# Films with (010) faces: work function, density of states near the Fermi level, mean nearest-neighbour distance and surface energy

For 8 films with (010) faces, the table gives the work function, density of states near the Fermi level, mean nearest-neighbour distance and surface energy. The calculations used LDA as implemented in VASP.

<table>
<tr><th>crystal</th><th>crystal structure</th><th>film</th><th>work function (eV)</th><th>DOS within 0.2 eV of the Fermi level (states/eV per atom)</th><th>mean nearest-neighbour distance (Å)</th><th>surface energy (J/m²)</th></tr>
<tr><td>CuAuSn2(010)</td><td>Pnnm</td><td>3.6 Å</td><td>4.562</td><td>0.52</td><td>2.603</td><td>0.743</td></tr>
<tr><td>TiO(010)</td><td>C2/m</td><td>4.1 Å</td><td>2.986</td><td>0.52</td><td>2.001</td><td>1.456</td></tr>
<tr><td>VRuO4(010)</td><td>P2_1/c</td><td>7.1 Å</td><td>5.602</td><td>0.71</td><td>1.831</td><td>1.584</td></tr>
<tr><td>WP2(010)</td><td>Cmc2_1</td><td>5.5 Å</td><td>5.214</td><td>0.81</td><td>2.293</td><td>1.762</td></tr>
<tr><td>TiTaAl4(010)</td><td>Amm2</td><td>3.9 Å</td><td>4.392</td><td>0.74</td><td>2.707</td><td>2.069</td></tr>
<tr><td>ZrTiSi4(010)</td><td>Amm2</td><td>3.6 Å</td><td>4.547</td><td>0.97</td><td>2.422</td><td>2.317</td></tr>
<tr><td>TiVCo2Si2(010)</td><td>P2_1/m</td><td>7.2 Å</td><td>4.810</td><td>1.12</td><td>2.280</td><td>3.213</td></tr>
<tr><td>TaMo4(010)</td><td>Fmmm</td><td>6.7 Å</td><td>4.987</td><td>1.02</td><td>2.666</td><td>3.213</td></tr>
</table>

The density of states near the Fermi level tends to be higher in crystals whose surface energy is higher. For TiTaAl4(010) and WP2(010) the order is not as expected. TiTaAl4(010) has a higher surface energy (2.069 J/m² against 1.762 J/m²) and a lower density of states near the Fermi level (0.74 states/eV per atom against 0.81 states/eV per atom).